The table below lists the mean nearest-neighbour distance and minimum optical phonon frequency of 12 crystals of space group C2/c that contain oxygen, calculated with PET-OMat-S in UPET 0.3.1.

| crystal | mean nearest-neighbour distance (Å) | min. optical phonon at Γ (cm⁻¹) |
|---|---|---|
| LaTaO4 | 2.00 | 93.6 |
| BiO2 | 2.15 | 50.5 |
| YTaO4 | 1.98 | 109.8 |
| LuTaO4 | 1.97 | 99.7 |
| Sr2MnO3 | 2.19 | 58.8 |
| AlCuW2O8 | 1.90 | 83.7 |
| ScTaO4 | 1.95 | 97.1 |
| Ba2MnO3 | 2.28 | 49.5 |
| CdNiSi2O6 | 1.74 | 65.7 |
| ZnNiSi2O6 | 1.71 | 93.4 |
| SrNiSi2O6 | 1.76 | 40.0 |
| SrCoGe2O6 | 1.87 | 72.3 |

With a mean nearest-neighbour distance of 2.28 Å, Ba2MnO3 stands at the top of the set. ZnNiSi2O6 stands at the bottom, with 1.71 Å. No consistent tendency in the mean nearest-neighbour distance can be read from the minimum optical phonon frequency for this set of crystals. In the sequence ScTaO4 1.95 Å, YTaO4 1.98 Å, LaTaO4 2.00 Å, only one element changes, descending one group of the periodic table, and each step raises the mean nearest-neighbour distance.